For 6 silver vacancies, the following table gives the outward shift of the neighbours, defect formation energy and maximum shift of a host atom. All values were calculated with r2SCAN+D3(BJ)-ATM, using the unnamed code.

| crystal | crystal structure | defect | mean outward shift of neighbours (Å) | defect formation energy (eV) | max. shift of a host atom (Å) |
|---|---|---|---|---|---|
| InAgGeSe4 | I-4 | Ag vacancy, cell of 34 atoms | -0.183 | 1.3 | 0.2 |
| Ga2Ag2Te3S | C2 | Ag vacancy, cell of 31 atoms | -0.186 | 0.8 | 0.3 |
| InAg6Sn | Pmm2 | Ag vacancy (site 4 of 4), cell of 31 atoms | -0.035 | 0.7 | 0.1 |
| AlAg | R-3m | Ag vacancy, cell of 31 atoms | -0.037 | 0.7 | 0.0 |
| In2CuAgS4 | P-4m2 | Ag vacancy, cell of 31 atoms | -0.163 | 0.7 | 0.2 |
| CuAgBr2 | P-4m2 | Ag vacancy, cell of 31 atoms | -0.182 | -0.2 | 0.2 |

There is a tendency for outward shift of the neighbours and maximum shift of a host atom to run in opposite directions: a larger outward shift of the neighbours generally comes with a smaller maximum shift of a host atom. An exception is the Ag vacancy in InAg6Sn: its outward shift of the neighbours is larger than that of the Ag vacancy in AlAg (-0.035 Å against -0.037 Å), yet its maximum shift of a host atom is larger (0.1 Å against 0.0 Å). Of all the crystals listed, the Ag vacancy in InAg6Sn has the largest outward shift of the neighbours (-0.035 Å) and the Ag vacancy in Ga2Ag2Te3S the smallest (-0.186 Å).

Defect energies here refer to neutral defects, where atoms are exchanged with the pure elements.